### Table of effective hole mass and minimum direct gap for crystals of space group R3

We ran r2SCAN+rVV10 calculations in VASP 6.6.1 for 7 crystals of space group R3. The table shows the resulting effective hole mass and minimum direct gap. Before these calculations, all structures had been relaxed with PBE.

```
crystal     hole mass (mₑ)  minimum direct gap (eV)
LaYCr2O6             4.029                    2.435
Mg2GeSnO6            1.897                    3.752
LaY2ScO6             1.673                    4.914
LuAlGa2S6            1.180                    1.594
LuAl2GaS6            0.970                    2.272
LuAlGa2Se6           0.896                    0.689
Al2GaInSe6           0.525                    0.627
```

Crystals with a larger effective hole mass mostly have a larger minimum direct gap as well. The tendency does not hold for LaYCr2O6 compared with LaY2ScO6. LaYCr2O6 has the larger effective hole mass, 4.029 mₑ against 1.673 mₑ. Its minimum direct gap of 2.435 eV is still smaller than the 4.914 eV of LaY2ScO6. 3 crystals in the table contain oxygen. Their mean minimum direct gap is 3.700 eV, compared with 1.295 eV for the remaining ones.